For 9 crystals that contain gallium, the table lists band gaps. These are calculated values, obtained with r2SCAN in VASP. For the geometries, I used structures that had been relaxed with PBEsol beforehand. Unlike the other values, the mean atomic mass does not depend on the calculations, only on the formula. Calculations of this kind can't tell us whether all of these crystals can actually be made, and some of them exist only on paper.

```
crystal,mean atomic mass (u),band gap (eV)
GaAlN2 (P4/mmm),31.18,1.682
Sc2AlGaCd2O8 (Pm),38.53,2.501
LaYGa2O6 (I-42m),46.33,4.184
AlGa3As2P2 (R3m),55.99,1.574
Ga3AsP2 (P3m1),57.67,1.631
GaAgSe2 (P-4m2),83.88,0.285
Ga4Sb3P (Amm2),84.39,0.000
GaSb (Pa-3),95.74,0.000
GaInSb2 (Cm),107.02,0.000
```

The mean band gap is 0.000 eV for the 3 crystals that contain antimony and 1.976 eV for all the others. On the whole, crystals with a higher mean atomic mass have a smaller band gap, though not without exceptions. LaYGa2O6 has a higher mean atomic mass than GaAlN2 (46.33 u against 31.18 u), but its band gap, 4.184 eV, is larger than that of GaAlN2, 1.682 eV.